## A table of basal-plane lattice thermal conductivity at 300 K and Young's modulus for crystals of three elements

For 9 crystals of three elements, the table gives the basal-plane lattice thermal conductivity at 300 K and Young's modulus. These are calculated values, obtained with PBEsol in Quantum ESPRESSO.

```
crystal  structure  basal-plane lattice thermal conductivity at 300 K (W/(m K))  Young's modulus (GPa)
Al2SbAs       P3m1                                                           32                   82.3
AlInP2        P3m1                                                           42                   95.7
MgZn2O3      I-4m2                                                           34                  112.0
MgZnO2        P3m1                                                           45                  114.9
ScGaN2       P-4m2                                                           59                  139.3
ZrGeC2        P3m1                                                           53                  144.4
Sr2TiO4     I4/mmm                                                            6                  202.2
Al2InN3      I-4m2                                                          112                  225.9
LiGaO2    I4_1/amd                                                            9                  226.1
```

- The Young's modulus and the basal-plane lattice thermal conductivity at 300 K do not show any clear connection across these crystals.
- A similar Young's modulus does not mean a similar basal-plane lattice thermal conductivity at 300 K. For Al2InN3 and LiGaO2 the Young's modulus is 225.9 GPa and 226.1 GPa, but the basal-plane lattice thermal conductivity at 300 K is 112 W/(m K) and 9 W/(m K).
- In this table, LiGaO2 has the highest Young's modulus, at 226.1 GPa, and Al2SbAs the lowest, at 82.3 GPa.